# Calculated maximum shift of a host atom, outward shift of the neighbours and defect formation energy of point defects in crystals that contain sulfur

We calculated the maximum shift of a host atom, outward shift of the neighbours and defect formation energy for 15 point defects in crystals that contain sulfur and collected the results in the table below. The method was SevenNet-0, and the program was SevenNet.

\begin{tabular}{lrrrrr}
\hline
crystal & crystal structure & defect & max. shift of a host atom (Å) & mean outward shift of neighbours (Å) & defect formation energy (eV) \\
\hline
CsLiSO4 & P6\_3 & S vacancy, cell of 27 atoms & 0.453 & -0.2 & 14.0 \\
Zr3HfS8 & P1 & Zr vacancy (site 1 of 3), cell of 23 atoms & 1.244 & 0.2 & 6.0 \\
WMoS4 & – & S-on-W antisite, sheet, cell of 36 atoms & 0.215 & 0.1 & 4.5 \\
FeS2 & Pnnm & S-on-Fe antisite, +2\% biaxial strain in the (001) plane, cell of 24 atoms & 0.231 & 0.2 & 4.4 \\
ZnS & R3m & S vacancy (site 1 of 3), cell of 23 atoms & 0.839 & -0.1 & 4.0 \\
WS2 & – & W-on-S antisite, sheet, cell of 36 atoms & 0.207 & 0.2 & 3.2 \\
Ni3S4 & Fd-3m & Ni-on-S antisite, cell of 28 atoms & 0.187 & 0.2 & 2.5 \\
VWS4 & – & S vacancy (next to 2 V and 1 W), sheet, cell of 35 atoms & 0.115 & 0.1 & 2.3 \\
RbLaS2 & R-3m & Rb vacancy, cell of 27 atoms & 0.095 & 0.1 & 2.2 \\
ZnHgS2 & R3m & Hg-on-Zn antisite, cell of 28 atoms & 0.208 & 0.2 & 1.3 \\
ScInS3 & P6\_3/mmc & S vacancy (4-fold site), cell of 29 atoms & 0.414 & 0.4 & 0.8 \\
PbS & rock salt & Pb vacancy, cell of 31 atoms & 0.065 & 0.1 & 0.4 \\
Al2SeS & Pmn2\_1 & Se-on-S antisite, cell of 32 atoms & 0.134 & 0.1 & 0.4 \\
PtS2 & – & S vacancy, sheet, cell of 35 atoms & 0.116 & 0.1 & 0.3 \\
Zn2SeS & R3m & Se-on-S antisite, cell of 28 atoms & 0.081 & 0.1 & 0.2 \\
\hline
\end{tabular}

The largest maximum shift of a host atom in the table belonged to the Zr vacancy in Zr3HfS8, with 1.244 Å, and the smallest to the Pb vacancy in PbS, with 0.065 Å. The maximum shift of a host atom and the defect formation energy tended to move together. Crystals whose maximum shift of a host atom was larger mostly had a defect formation energy that was higher. The trend breaks for the S vacancy in ScInS3 and the W-on-S antisite in WS2. Although the maximum shift of a host atom of the S vacancy in ScInS3 is larger (0.414 Å, compared with 0.207 Å for the W-on-S antisite in WS2), the defect formation energy of the S vacancy in ScInS3 is lower (0.8 eV, compared with 3.2 eV).